The following table holds calculated density and lattice parameter a for 8 crystals of space group Im-3m that contain iridium. The calculations used r2SCAN and were run in VASP.

| crystal | density (g/cm³) | a (Å) |
|---|---|---|
| MnGa4Ir3 | 13.6 | 6.0640 |
| Zr4Ir7Ge6 | 13.0 | 8.1912 |
| Ga4FeIr3 | 14.1 | 5.9838 |
| Ga4Co3Ir | 10.9 | 5.8252 |
| Ga4CoIr3 | 14.0 | 6.0025 |
| Ga4NiIr3 | 14.0 | 6.0084 |
| Ir3Ge7 | 10.9 | 8.7085 |
| Al4RhIr3 | 12.2 | 5.9811 |

Between lattice parameter a and density, the values in the table reveal no clear connection. No crystal here exceeds Ir3Ge7 in lattice parameter a, and none falls below Ga4Co3Ir.